## Maximum atomic spin moments of crystals of space group I4/mmm that contain oxygen

This table covers maximum atomic spin moments for 10 crystals of space group I4/mmm that contain oxygen. The numbers come from calculations. They were run in GPAW with PBEsol. One column is not computed: the mean atomic mass. It is taken from the formula.

```
crystal,max. spin moment of an atom (μB),mean atomic mass (u)
Ce2BiO2,0.50,104
Ce2SbO2,0.49,87
Ce2AsO2,0.48,77
Cs2CuO2,0.35,72
Cs2CoO2,2.24,71
La2CoO4,1.39,57
Rb2NiO2,1.25,52
CrCd2O4,1.43,49
Sr2MnO4,2.51,42
Sr2CrO4,1.73,42
```

Sr2MnO4 has the largest maximum atomic spin moment in the table, at 2.51 μB. Cs2CuO2 has the smallest, at 0.35 μB. The maximum atomic spin moment tends to go against the mean atomic mass. Crystals whose mean atomic mass is higher mostly have a maximum atomic spin moment that is smaller. Not every pair fits. Ce2BiO2 has the higher mean atomic mass, 104 u compared with 72 u for Cs2CuO2. Its maximum atomic spin moment, 0.50 μB, is larger than the 0.35 μB of Cs2CuO2. Averages help here. The 3 crystals that contain cerium reach a mean maximum atomic spin moment of 0.49 μB. The rest give a mean of 1.56 μB.